## Computed work function and density of states near the Fermi level across films with (11-20) faces

Below are the work function and density of states near the Fermi level for 10 films with (11-20) faces, calculated with r2SCAN as implemented in VASP 6.6.1. The crystal structures were relaxed beforehand with PBEsol.

\begin{tabular}{lrrrr}
\hline
crystal & crystal structure & film & work function (eV) & DOS within 0.2 eV of the Fermi level (states/eV per atom) \\
\hline
Ge3C(11-20) & P3m1 & 3.6 Å & 4.5 & 0.141 \\
CaMgSi4(11-20) & – & 8 Å, Mg at the surface & 4.7 & 0.289 \\
Li5In4(11-20) & P-3m1 & 7.1 Å & 4.0 & 0.352 \\
Cr2SbTe(11-20) & P-6m2 & 4.0 Å & 4.7 & 0.357 \\
WN(11-20) & WC type & 10.0 Å & 4.5 & 0.395 \\
NiPd2IrSi2(11-20) & P3m1 & 5.9 Å & 4.8 & 0.460 \\
AgInTe2(11-20) & R-3m & 6.3 Å & 4.7 & 0.477 \\
TiAl(11-20) & WC type & 5.7 Å & 3.4 & 0.511 \\
NbCrAlC(11-20) & P-6m2 & 4.5 Å & 3.7 & 0.775 \\
Re(11-20) & hcp & 6.9 Å & 4.7 & 0.854 \\
\hline
\end{tabular}

The work function spans from 3.4 eV for TiAl(11-20) up to 4.8 eV for NiPd2IrSi2(11-20). Comparing the work function with the density of states near the Fermi level row by row, no consistent pattern shows up.